**Crystals of four elements, with calculated mean nearest-neighbour distance, Young's modulus and Poisson's ratio**

The following values of mean nearest-neighbour distance, Young's modulus and Poisson's ratio were obtained by calculation for 6 crystals of four elements. All calculations used MACE-MPA-0+D3(BJ) as implemented in MACE.

| crystal | mean nearest-neighbour distance (Å) | Young's modulus (GPa) | Poisson's ratio |
|---|---|---|---|
| Sc3Zn2GaO8 (R-3m) | 2.033 | 188.80 | 0.3178 |
| Ba2BiSbO6 (Fm-3m) | 2.251 | 153.40 | 0.3041 |
| BaMgMnO3 (Imm2) | 2.204 | 130.88 | 0.2587 |
| Mg2ZnCdO4 (Pm) | 1.993 | 87.99 | 0.3690 |
| ZrTiPb2O6 (Fm-3m) | 2.160 | 58.25 | 0.4436 |
| Al6Ga2Te3Se5 (Pm) | 2.493 | 44.02 | 0.2574 |

Among these crystals the Poisson's ratio is highest for ZrTiPb2O6 (0.4436) and lowest for Al6Ga2Te3Se5 (0.2574). The data indicate that a smaller mean nearest-neighbour distance is usually found alongside a higher Poisson's ratio. Against the tendency, Ba2BiSbO6 shows a higher Poisson's ratio than BaMgMnO3 (0.3041 against 0.2587) together with a larger mean nearest-neighbour distance (2.251 Å against 2.204 Å).